Here we consider 9 crystals of space group C2/m and report their density and volume per atom, which were calculated at the PBEsol level with GPAW. The mean atomic mass simply reflects the formula of each crystal and is not a calculated result.

| crystal | mean atomic mass (u) | density (g/cm³) | volume per atom (Å³) |
|---|---|---|---|
| Pb5TeSe4 | 147.9 | 8.41 | 29.2 |
| Cd2SeS | 84.0 | 6.65 | 21.0 |
| Ge6Te3Se2S | 84.0 | 6.07 | 23.0 |
| NaAgH2F4 | 26.1 | 3.37 | 12.9 |
| In2ICl | 98.0 | 5.22 | 31.2 |
| Al8Sn3C3 | 43.4 | 4.15 | 17.4 |
| Ba2Ni5Ge4 | 78.1 | 6.95 | 18.6 |
| Ti2MoSnS8 | 47.2 | 3.96 | 19.8 |
| VWGe4 | 87.6 | 9.94 | 14.6 |

A higher mean atomic mass generally goes along with a higher density in this set. Not every pair follows this pattern. Although In2ICl has a higher mean atomic mass than Ba2Ni5Ge4, 98.0 u versus 78.1 u, its density of 5.22 g/cm³ is lower than that of Ba2Ni5Ge4, which is 6.95 g/cm³. Although the atoms of In2ICl are heavier, it is the less dense of the two because they take up more room, with a volume per atom of 31.2 Å³ against 18.6 Å³ for Ba2Ni5Ge4. Since density is the mean atomic mass divided by the volume per atom, this larger volume accounts for the result. The highest density in the table belongs to VWGe4 (9.94 g/cm³), and the lowest to NaAgH2F4 (3.37 g/cm³).